**Crystals that contain barium: band gap and effective hole mass**

Below are calculated values of band gap and effective hole mass for 7 crystals that contain barium. The calculations used r2SCAN in VASP. Before these calculations, each structure had been relaxed with PBEsol. Mean atomic masses are taken from the formulas.

| crystal | structure | mean atomic mass (u) | band gap (eV) | hole mass (mₑ) |
|---|---|---|---|---|
| Ba2BiSbCl2O4 | Amm2 | 74 | 3.46 | 3.1 |
| BaTi2SnO6 | Amm2 | 45 | 1.94 | 2.2 |
| Ba3ZrTi2O9 | P-3m1 | 50 | 2.61 | 1.2 |
| Ba3Hf2TiO9 | P-3m1 | 64 | 3.10 | 1.2 |
| Ba3Ta2SnO9 | P-3m1 | 69 | 1.72 | 0.5 |
| Cs2BaSnI6 | P4/m | 128 | 1.75 | 0.4 |
| BaTe | rock salt | 132 | 1.83 | 0.4 |

The largest band gap here is 3.46 eV, for Ba2BiSbCl2O4. The smallest is 1.72 eV, for Ba3Ta2SnO9. The band gap and the effective hole mass tend to rise together. Some crystals do not follow this. Compare Ba3Hf2TiO9 with BaTi2SnO6. The band gap of Ba3Hf2TiO9 is larger, at 3.10 eV versus 1.94 eV. Its effective hole mass, at 1.2 mₑ versus 2.2 mₑ, is smaller all the same. The 3 crystals that contain tin have a mean band gap of 1.80 eV. The others have a mean of 2.75 eV.